Here I report calculated mean nearest-neighbour distance and surface energy for 12 films with (311) faces. All values come from MACE-MPA-0 calculations carried out in MACE.

```
crystal     crystal structure    film  mean nearest-neighbour distance (Å)  surface energy (J/m²)
Au(311)                   fcc  12.5 Å                                 2.86                    0.9
InPt3(311)         Cu3Au type   4.8 Å                                 2.67                    1.5
Pt(311)                   fcc   4.7 Å                                 2.65                    1.9
VIr3(311)          Cu3Au type   5.7 Å                                 2.58                    3.0
Cu3Pd(311)         Cu3Au type   6.6 Å                                 2.54                    1.5
Al2Pt(311)       antifluorite   7.1 Å                                 2.48                    1.5
AlNi3(311)         Cu3Au type   6.4 Å                                 2.43                    2.6
Co(311)                   fcc  10.4 Å                                 2.42                    2.7
Ni(311)                   fcc   9.4 Å                                 2.41                    3.2
NiSi2(311)           fluorite  14.6 Å                                 2.32                    1.4
CoSi2(311)           fluorite   9.6 Å                                 2.30                    1.9
Cu2O(311)               Pn-3m   7.6 Å                                 1.86                    0.9
```

No consistent trend links the mean nearest-neighbour distance to the surface energy among these crystals.